### Calculated Fermi velocity and density of states near the Fermi level for crystals of two elements

The following 9 crystals of two elements were calculated with PBEsol in SIESTA 5.4.2. The table gives their Fermi velocity and density of states near the Fermi level. The crystal structures were relaxed with PBE before these calculations. Unlike the other columns, the mean atomic mass follows from the formula alone.

| crystal | structure | mean Fermi velocity (×10⁵ m/s) | DOS within 0.2 eV of the Fermi level (states/eV per atom) | mean atomic mass (u) |
|---|---|---|---|---|
| NiGe | Pmmn | 5.79 | 0.3 | 65.66 |
| LaC2 | I4/mmm | 7.40 | 0.3 | 54.31 |
| ZrGe | NiAs type | 3.96 | 0.4 | 81.93 |
| ZrNi | Cmcm | 3.06 | 0.7 | 74.96 |
| ScRu | CsCl type | 4.91 | 1.0 | 73.01 |
| Fe3Pt | Cu3Au type | 3.14 | 1.1 | 90.65 |
| CoO | NiAs type | 1.61 | 1.1 | 37.47 |
| Co3Pd | R-3m | 2.84 | 1.2 | 70.80 |
| Ni3Pt | Fm-3m | 2.12 | 1.8 | 92.79 |

Crystals with a higher density of states near the Fermi level tend to have a lower Fermi velocity, though not without exception. The tendency does not hold for Co3Pd and CoO. Although Co3Pd has a higher density of states near the Fermi level (1.2 states/eV per atom against 1.1 states/eV per atom), its Fermi velocity is higher (2.84 ×10⁵ m/s against 1.61 ×10⁵ m/s).